The density of states near the Fermi level and work function shown here for 8 films that contain titanium are calculated values. VASP 6.6.1 was used, with PBEsol as the method. The crystal structures had been relaxed with LDA before these calculations.

```
crystal,crystal structure,film,DOS within 0.2 eV of the Fermi level (states/eV per atom),work function (eV)
HfTiN2(110),P4/mmm,8.7 Å,0.44,2.36
TiWCN(11-20),P3m1,8.6 Å,0.67,4.25
TiSi(010),Pnma,7.2 Å,0.68,4.01
TiAlRu2(110),–,"8 Å, Ti at the surface",0.80,4.87
TiS(10-10),NiAs type,11.0 Å,0.81,4.00
TiGe2(100),Fddd,6.2 Å,0.87,4.08
ZrTiN(100),Pmn2_1,4.7 Å,1.00,3.43
TiMo(010),Cmmm,13.8 Å,1.13,4.76
```

Among the listed crystals, the density of states near the Fermi level is highest for TiMo(010), at 1.13 states/eV per atom, and lowest for HfTiN2(110), at 0.44 states/eV per atom. The work function cannot be told from the density of states near the Fermi level here, since no clear relation between the two is found.